## Crystals that contain copper: density, volume per atom and density of states near the Fermi level

The following density, volume per atom and density of states near the Fermi level values were obtained from GPAW calculations with PBE. The set comprised 10 crystals that contain copper. The mean atomic mass listed was obtained from the formula of each crystal.

| crystal | density (g/cm³) | volume per atom (Å³) | DOS within 0.2 eV of the Fermi level (states/eV per atom) | mean atomic mass (u) |
|---|---|---|---|---|
| CuBi (NiAs type) | 10.31 | 21.956 | 0.418 | 136 |
| CuSn4 (Ccce) | 7.30 | 24.502 | 0.462 | 108 |
| Cu3Pd3Sn2 (R-3m) | 9.84 | 15.766 | 0.353 | 93 |
| In2Cu3Ag3 (Pmm2) | 9.19 | 16.794 | 0.336 | 93 |
| TiTaCu2 (P-6m2) | 9.70 | 15.232 | 1.040 | 89 |
| Cu5AgSn2 (Amm2) | 8.87 | 15.521 | 0.269 | 83 |
| LaCu2Ge2 (I4/mmm) | 7.38 | 18.509 | 0.287 | 82 |
| Cu6TeC (P-6m2) | 7.41 | 14.582 | 0.192 | 65 |
| LiCu2 (P6/mmm) | 5.74 | 12.932 | 0.289 | 45 |
| CuO (P4_2/mmc) | 5.83 | 11.330 | 0.563 | 40 |

The density was highest for CuBi (10.31 g/cm³) and lowest for LiCu2 (5.74 g/cm³). As a rule, where the density was higher, the mean atomic mass was higher too. TiTaCu2 and CuSn4 went against this trend. TiTaCu2 had the higher density of the two (9.70 g/cm³ against 7.30 g/cm³), yet its mean atomic mass was lower: 89 u against 108 u. The lower density of CuSn4 compared with TiTaCu2 came from its volume per atom of 24.502 Å³, against 15.232 Å³. Density equals mean atomic mass divided by volume per atom, so the larger volume outweighed the heavier atoms of CuSn4.